The table lists surface energy and mean nearest-neighbour distance for 8 films with (001) faces. All values were calculated with r2SCAN in GPAW.

| crystal | crystal structure | film | surface energy (J/m²) | mean nearest-neighbour distance (Å) |
|---|---|---|---|---|
| CsI3(001) | Pnma | 15.1 Å | 0.1 | 3.1611 |
| BaCl2(001) | Pnma | 9.4 Å | 0.3 | 3.0680 |
| BaO(001) | rock salt | 8.4 Å | 0.4 | 2.7053 |
| Mo(001) | bcc | 7.8 Å | 3.6 | 2.6519 |
| RhTe2(001) | Pa-3 | 6.4 Å | 0.5 | 2.6299 |
| GeC(001) | rock salt | 19.5 Å | 0.8 | 2.1429 |
| TiC(001) | rock salt | 6.4 Å | 1.8 | 2.1281 |
| AlN(001) | rock salt | 6.1 Å | 1.5 | 2.0088 |

Surface energy and mean nearest-neighbour distance tend to move in opposite directions. Where the surface energy is higher, the mean nearest-neighbour distance is mostly smaller. Mo(001) goes against this: its surface energy is higher than that of GeC(001) (3.6 J/m² against 0.8 J/m²), yet its mean nearest-neighbour distance is larger (2.6519 Å against 2.1429 Å). For surface energy, the top value is 3.6 J/m², for Mo(001). The bottom value is 0.1 J/m², for CsI3(001).